## Crystals of two elements: mean nearest-neighbour distance and density

Using r2SCAN in VASP 6.6.1, I worked out the mean nearest-neighbour distance and density for 13 crystals of two elements, and these calculated values make up the table below. The column for mean atomic mass follows from the formula alone and did not need any calculation.

| crystal | structure | mean nearest-neighbour distance (Å) | density (g/cm³) | mean atomic mass (u) |
|---|---|---|---|---|
| SiO2 | I4_1/amd | 1.76 | 3.9 | 20.03 |
| TiO | C2/m | 2.04 | 4.9 | 31.93 |
| Si3Ge | Pmn2_1 | 2.36 | 3.1 | 39.22 |
| Ni3C | Pnma | 1.92 | 8.6 | 47.02 |
| NbSi | Amm2 | 2.63 | 6.3 | 60.50 |
| SiSe2 | Pa-3 | 2.52 | 5.3 | 62.01 |
| AlMo2 | I4/mmm | 2.68 | 7.8 | 72.96 |
| WSi2 | P6_422 | 2.56 | 9.9 | 80.00 |
| Ti3Rh5 | Pbam | 2.56 | 9.5 | 82.27 |
| RuSe2 | rutile | 2.45 | 7.1 | 86.34 |
| GeSn | Fmmm | 2.70 | 6.8 | 95.67 |
| Ag4Pt | Im-3m | 2.62 | 9.4 | 125.31 |
| TiW7 | Cmmm | 2.74 | 17.3 | 166.84 |

The density ranges from 3.1 g/cm³ for Si3Ge up to 17.3 g/cm³ for TiW7. There is a general tendency for the mean atomic mass to be higher where the density is higher. One exception concerns Ni3C and GeSn. The density is higher for Ni3C (8.6 g/cm³) than for GeSn (6.8 g/cm³), while the mean atomic mass of Ni3C, at 47.02 u, is lower than that of GeSn, at 95.67 u. The volume per atom of GeSn is 23.4 Å³, whereas that of Ni3C is 9.1 Å³. This is why GeSn is less dense even though its atoms are heavier, as density is simply the mean atomic mass divided by the volume per atom. The 3 crystals that contain titanium have a mean density of 10.6 g/cm³, whereas the others have a mean of 6.8 g/cm³.